Density, lattice parameter a and band gap of crystals of space group I4/mmm

For 6 crystals of space group I4/mmm, density, lattice parameter a and band gap were calculated with PBEsol+D3 using GPAW and are tabulated below. The mean atomic mass column comes from the formula alone.

| crystal | density (g/cm³) | a (Å) | mean atomic mass (u) | band gap (eV) |
|---|---|---|---|---|
| AlO | 2.78 | 3.52 | 21 | 2.6 |
| GaO | 5.14 | 3.66 | 43 | 1.5 |
| InO | 6.09 | 3.89 | 65 | 0.7 |
| BaAl4 | 3.61 | 4.48 | 49 | 0.0 |
| Mg | 1.83 | 3.64 | 24 | 0.0 |
| TlO | 9.33 | 4.02 | 110 | 0.0 |

The lattice parameter a is largest for BaAl4 (4.48 Å) and smallest for AlO (3.52 Å). Mean atomic mass and lattice parameter a tend to rise together. Compared with BaAl4, InO has the higher mean atomic mass (65 u against 49 u), yet its lattice parameter a of 3.89 Å is smaller than the 4.48 Å of BaAl4. With only one element changing down its group, the lattice parameter a increases throughout: AlO 3.52 Å, GaO 3.66 Å, InO 3.89 Å, TlO 4.02 Å.